Mean nearest-neighbour distance, Fermi velocity and density of states near the Fermi level for a set of crystals of two elements

Calculations with SCAN in VASP were carried out for 10 crystals of two elements, and the resulting mean nearest-neighbour distance, Fermi velocity and density of states near the Fermi level are collected in the table. The mean atomic mass in the table is not a result of the calculations but follows directly from the formula.

| crystal | mean nearest-neighbour distance (Å) | mean atomic mass (u) | mean Fermi velocity (×10⁵ m/s) | DOS within 0.2 eV of the Fermi level (states/eV per atom) |
|---|---|---|---|---|
| CsO2 (I4/mmm) | 1.88 | 55 | 0.940 | 2.3 |
| TiTa (P4/mmm) | 2.75 | 114 | 3.802 | 1.4 |
| RhGe (CsCl type) | 2.63 | 88 | 3.790 | 1.1 |
| RhRu (R-3m) | 2.63 | 102 | 5.827 | 1.0 |
| GaRu (CsCl type) | 2.58 | 85 | 5.241 | 0.8 |
| NbCu (WC type) | 2.74 | 78 | 5.251 | 0.8 |
| AuS (zinc blende) | 2.41 | 115 | 5.901 | 0.7 |
| TaGa2 (P6/mmm) | 2.62 | 107 | 4.726 | 0.5 |
| TiN (rock salt) | 2.12 | 31 | 7.382 | 0.4 |
| ZrGa3 (I4/mmm) | 2.74 | 75 | 7.957 | 0.3 |

The lowest density of states near the Fermi level is obtained for ZrGa3 (0.3 states/eV per atom) and the highest density of states near the Fermi level for CsO2 (2.3 states/eV per atom). A higher density of states near the Fermi level mostly goes together with a lower Fermi velocity in this table. Exceptions exist, such as RhRu compared with TaGa2. The density of states near the Fermi level of RhRu (1.0 states/eV per atom) is higher than that of TaGa2 (0.5 states/eV per atom), but its Fermi velocity (5.827 ×10⁵ m/s) is higher than 4.726 ×10⁵ m/s. When only the 3 crystals that contain gallium are considered, the mean density of states near the Fermi level is 0.5 states/eV per atom. The rest average 1.1 states/eV per atom.